Table of calculated density, formation energy and mean nearest-neighbour distance: crystals of space group P4/mmm

This memo collects calculated density, formation energy and mean nearest-neighbour distance for 9 crystals of space group P4/mmm. The calculations were run with PBE in Quantum ESPRESSO.

| crystal | density (g/cm³) | formation energy (eV/atom) | mean nearest-neighbour distance (Å) |
|---|---|---|---|
| Ta2NbCo9 | 11.4 | -0.19 | 2.5660 |
| KCuCl2 | 3.0 | -0.90 | 2.8776 |
| Fe2CoNi | 8.3 | 0.00 | 2.4649 |
| Y6SnPb | 6.2 | -0.35 | 3.4139 |
| Fe2CoPd | 9.1 | -0.04 | 2.5158 |
| K2InAuI6 | 4.5 | -0.84 | 3.1486 |
| CaCuO2 | 4.7 | -1.77 | 2.0826 |
| Nb6PdPt | 10.3 | -0.21 | 2.8261 |
| CoNi2RuSi8 | 5.1 | -0.38 | 2.3432 |

In most cases, a higher formation energy goes together with a higher density. Compare Fe2CoNi and Ta2NbCo9: the formation energy is higher for Fe2CoNi (0.00 eV/atom as opposed to -0.19 eV/atom), yet the density of Fe2CoNi is lower, at 8.3 g/cm³ against 11.4 g/cm³.